# A comparison of bulk modulus and density across crystals with the rutile structure that contain fluorine

This table summarises the bulk modulus and density of 6 crystals with the rutile structure that contain fluorine. The values are not measured but were calculated with PBEsol in VASP.

| crystal | bulk modulus (GPa) | density (g/cm³) |
|---|---|---|
| NiF2 | 127.21 | 4.930 |
| ZnF2 | 111.99 | 4.909 |
| CoF2 | 118.50 | 4.757 |
| FeF2 | 112.02 | 4.428 |
| MgF2 | 101.41 | 3.166 |
| CaF2 | 70.26 | 2.744 |

NiF2 stands at the upper end of the range, with a density of 4.930 g/cm³, and CaF2 at the lower end, with 2.744 g/cm³. A higher bulk modulus is, for the most part, accompanied by a higher density. CoF2 departs from this tendency. Its bulk modulus is higher than that of ZnF2 (118.50 GPa against 111.99 GPa), yet its density is lower (4.757 g/cm³ against 4.909 g/cm³).